Calculated density of states near the Fermi level and work function are given for 7 films with (001) faces. The calculations were done with PBEsol in GPAW. Before these calculations, the structures had been relaxed with PBE.

| crystal | crystal structure | film | DOS within 0.2 eV of the Fermi level (states/eV per atom) | work function (eV) |
|---|---|---|---|---|
| Pt(001) | – | 10 Å, Pt at the surface | 1.877 | 5.8 |
| Co(001) | fcc | 19.4 Å | 1.183 | 4.8 |
| Ti2FeS4(001) | C2/m | 10.5 Å | 0.789 | 4.7 |
| Ti2Nb3C5(001) | – | 11 Å, Ti at the surface | 0.421 | 4.0 |
| Fe(001) | bcc | 18.5 Å | 1.083 | 4.0 |
| HfP(001) | rock salt | 13.1 Å | 0.483 | 3.8 |
| HfTiSi4(001) | – | 9 Å, Hf at the surface | 0.587 | 3.7 |

The density of states near the Fermi level and the work function tend to rise together. A higher density of states near the Fermi level is mostly found with a larger work function. HfTiSi4(001) is an exception. Its density of states near the Fermi level is higher than that of Ti2Nb3C5(001) (0.587 states/eV per atom against 0.421 states/eV per atom). Yet its work function, 3.7 eV, is smaller than that of Ti2Nb3C5(001), 4.0 eV. The work function ranges from 3.7 eV for HfTiSi4(001) to 5.8 eV for Pt(001).